For 14 point defects in crystals that contain cobalt the calculated substitution energy, distance to the site's neighbours and change in volume per atom are given below. The calculations used PBEsol and were run in VASP.

| crystal | crystal structure | defect | substitution energy (eV) | mean distance to neighbours (Å) | change in volume (%) |
|---|---|---|---|---|---|
| AlCo | CsCl type | Ru-doped, cell of 32 atoms | 2.674 | 2.464 | 1.10 |
| CoNi3Si8 | Cmmm | Au-doped, cell of 24 atoms | 2.569 | 2.491 | 4.69 |
| Co2NiRuSi8 | P4/mmm | Zn-doped, cell of 24 atoms | 2.318 | 2.480 | 3.06 |
| CoCuBC | Amm2 | Au-doped, cell of 32 atoms | 1.795 | 2.487 | 6.01 |
| MgCo2S4 | spinel | I-doped, cell of 28 atoms | 1.256 | 2.724 | 1.43 |
| NbCo2 | cubic Laves | Au-doped, cell of 24 atoms | 1.017 | 2.466 | 2.81 |
| Al5Co2 | P6_3/mmc | Zn-doped, cell of 28 atoms | 0.533 | 2.781 | -0.32 |
| TiCo3Rh3Mo | P4mm | Ru-doped, cell of 32 atoms | 0.163 | 2.605 | 0.97 |
| CoCu2SnS4 | I-42m | Mn-doped, cell of 32 atoms | 0.134 | 2.328 | 0.84 |
| Co3Mo | P6_3/mmc | W-doped, cell of 24 atoms | -0.113 | 2.518 | 0.12 |
| FeCo2Si | Heusler | Mn-doped, cell of 32 atoms | -0.361 | 2.424 | 0.22 |
| GaCo3 | P6_3/mmc | Al-doped, cell of 24 atoms | -0.378 | 2.496 | -0.08 |
| FeCo2Ni | P4/mmm | Ga-doped, cell of 32 atoms | -0.564 | 2.493 | 0.37 |
| FeCo3Ni3Pt | P-4m2 | Al-doped, cell of 32 atoms | -1.542 | 2.569 | 0.59 |

On the whole, the change in volume per atom rises with the substitution energy: where the substitution energy is higher, the change in volume per atom is mostly larger too. The tendency does not hold for Zn-doped Al5Co2 and Al-doped FeCo3Ni3Pt. Although Zn-doped Al5Co2 has the higher substitution energy, 0.533 eV compared with -1.542 eV, its change in volume per atom of -0.32 % is smaller than the 0.59 % of Al-doped FeCo3Ni3Pt. Of all entries, Ru-doped AlCo shows the highest substitution energy (2.674 eV) and Al-doped FeCo3Ni3Pt the lowest (-1.542 eV). All defects are taken as neutral. Their energies refer to atoms exchanged with the pure elements.